All entries in the table come from PBEsol calculations in GPAW and give the formation energy and density of states near the Fermi level of 16 crystals of space group R32.

\begin{tabular}{lrr}
\hline
crystal & formation energy (eV/atom) & DOS within 0.2 eV of the Fermi level (states/eV per atom) \\
\hline
PtRh2 & 0.061 & 1.974 \\
Zr3Nb2Al & 0.030 & 1.166 \\
Zr3Ti2Al & -0.070 & 1.101 \\
PtRu2 & 0.061 & 1.069 \\
PtMo2 & -0.141 & 0.847 \\
V2Ga3As3 & -0.044 & 0.618 \\
LaRu2SbO6 & -1.530 & 0.573 \\
V2Al3As3 & -0.055 & 0.548 \\
Pb5P & 0.163 & 0.524 \\
Pb5As & 0.073 & 0.522 \\
V2In3As3 & 0.169 & 0.505 \\
BaHfFe2O6 & -2.039 & 0.445 \\
BaFe2SnO6 & -1.555 & 0.425 \\
Ni3S2 & -0.467 & 0.382 \\
Ag5Sb & 0.025 & 0.306 \\
Cu5Sn & 0.001 & 0.280 \\
\hline
\end{tabular}

The table shows no clear relation between formation energy and density of states near the Fermi level. For the 3 crystals that contain platinum, the mean density of states near the Fermi level comes to 1.297 states/eV per atom. The other crystals average 0.569 states/eV per atom.